This table gives calculated values of the ionisation energy, band gap and electron affinity for 11 films with (11-20) faces, with every calculation done in SIESTA 5.4.2 at the PW91 level. These calculations start from crystal structures which had been relaxed with PBE beforehand.

| crystal | crystal structure | film | ionisation energy (eV) | band gap (eV) | electron affinity (eV) |
|---|---|---|---|---|---|
| CaHCl(11-20) | P6_3/mmc | 7.7 Å | 4.9 | 3.49 | 1.38 |
| NaHClF(11-20) | R3m | 6.1 Å | 6.6 | 4.97 | 1.68 |
| SrCaTeS(11-20) | R3m | 8.8 Å | 4.1 | 2.25 | 1.83 |
| Zn5SeS4(11-20) | R3m | 5.8 Å | 6.1 | 2.62 | 3.43 |
| GaInP2(11-20) | R3m | 4.1 Å | 5.4 | 1.95 | 3.47 |
| ScAlInN3(11-20) | P3m1 | 9.4 Å | 4.4 | 0.40 | 3.99 |
| ZnSiN2(11-20) | R3m | 6.2 Å | 5.6 | 1.49 | 4.06 |
| SiC3(11-20) | R3m | 4.3 Å | 4.6 | 0.48 | 4.09 |
| Al2BAs3(11-20) | P3m1 | 7.7 Å | 5.1 | 0.93 | 4.19 |
| AlGaAsN(11-20) | P3m1 | 5.4 Å | 5.0 | 0.51 | 4.54 |
| Li2TaSbO6(11-20) | R-3 | 10.4 Å | 7.1 | 2.13 | 4.96 |

The two ends of the range of electron affinity are Li2TaSbO6(11-20), with the largest electron affinity of 4.96 eV, and CaHCl(11-20), with the smallest electron affinity of 1.38 eV. Crystals with a larger band gap tend to have a smaller electron affinity, although this is a general tendency and not a strict rule.

An example that breaks the trend is Li2TaSbO6(11-20), whose band gap of 2.13 eV is larger than the 0.40 eV of ScAlInN3(11-20), but whose electron affinity of 4.96 eV is larger than the 3.99 eV of ScAlInN3(11-20). Taking only the 3 crystals that contain aluminium, the mean electron affinity is 4.24 eV, while for the remaining crystals it is 3.11 eV.